For 15 point defects in crystals that contain gold, the maximum atomic spin moment and maximum gap near the Fermi level were calculated with PBE using VASP, and the values are given below.

```
crystal       crystal structure                                                                 defect  max. spin moment of an atom (μB)  max. gap near the Fermi level (eV)
Na5AuSO2                 P4/mmm                                             Pb-doped, cell of 36 atoms                              0.18                                 1.1
KNa2AuO2                   Pnnm                                            K vacancy, cell of 23 atoms                              0.12                                 2.0
AuAsO4                     C2/c                                           Au vacancy, cell of 35 atoms                              0.44                                 1.1
NbAu3Se3S                   R3m                                             Mo-doped, cell of 32 atoms                              0.69                                 0.4
Rb3AuO2                    R-3c                                           Rb vacancy, cell of 23 atoms                              0.08                                 2.0
AuBr                       Fddd                           25% S, +2% biaxial strain in the (110) plane                              0.39                                 1.6
CsAuBr3                  I4/mmm                             Au vacancy (4-fold site), cell of 29 atoms                              0.23                                 1.3
CrAuO2                     R-3m                                           Cr vacancy, cell of 27 atoms                              2.50                                 0.3
KAuCl4                   P2_1/c                                             Zn-doped, cell of 24 atoms                              0.16                                 2.4
Au2BrCl                  I4_1md  Cl vacancy, −2.4% biaxial strain in the (001) plane, cell of 31 atoms                              0.12                                 1.3
CrAuS2                     R-3m                                           Au vacancy, cell of 27 atoms                              2.83                                 0.8
NaAuF4                   I4/mcm                                             Zn-doped, cell of 24 atoms                              0.20                                 2.1
YAuO2                  P6_3/mmc    N-doped, −1.5% biaxial strain in the (0001) plane, cell of 32 atoms                              0.34                                 2.4
Au2O3                      Fdd2                                                                5.56% N                              0.58                                 0.8
Cs2Au2Br3Cl3               Fmm2                                             Te-doped, cell of 30 atoms                              0.31                                 1.0
```

A tendency is seen for the maximum gap near the Fermi level to fall as the maximum atomic spin moment rises: a larger maximum atomic spin moment mostly goes with a smaller maximum gap near the Fermi level. This tendency is not followed by N-doped YAuO2 and the Cl vacancy in Au2BrCl. Although N-doped YAuO2 has the larger maximum atomic spin moment (0.34 μB, compared with 0.12 μB for the Cl vacancy in Au2BrCl), its maximum gap near the Fermi level of 2.4 eV is larger than the 1.3 eV of the Cl vacancy in Au2BrCl. Averaged over the 3 crystals that contain sulfur, the maximum gap near the Fermi level is 0.8 eV, while the remaining crystals average 1.5 eV.